Below are 6 films with (110) faces. The columns give their electron affinity and minimum direct gap. These values come from PW91 calculations in GPAW. All structures had been relaxed with r2SCAN before this step.

| crystal | crystal structure | film | electron affinity (eV) | minimum direct gap (eV) |
|---|---|---|---|---|
| CdGeAs2(110) | I-42d | 8.6 Å | 4.301 | 0.85 |
| AlSb(110) | zinc blende | 6.6 Å | 4.677 | 0.49 |
| TiO2(110) | rutile | 6.5 Å | 5.075 | 2.43 |
| SrCaOsH6(110) | F-43m | 7.8 Å | 2.350 | 1.65 |
| ZrGeTe4(110) | Cmc2_1 | 11.6 Å | 4.120 | 0.49 |
| SiGeO4(110) | C222_1 | 10.0 Å | 4.061 | 3.91 |

The electron affinity and the minimum direct gap seem unrelated in this set.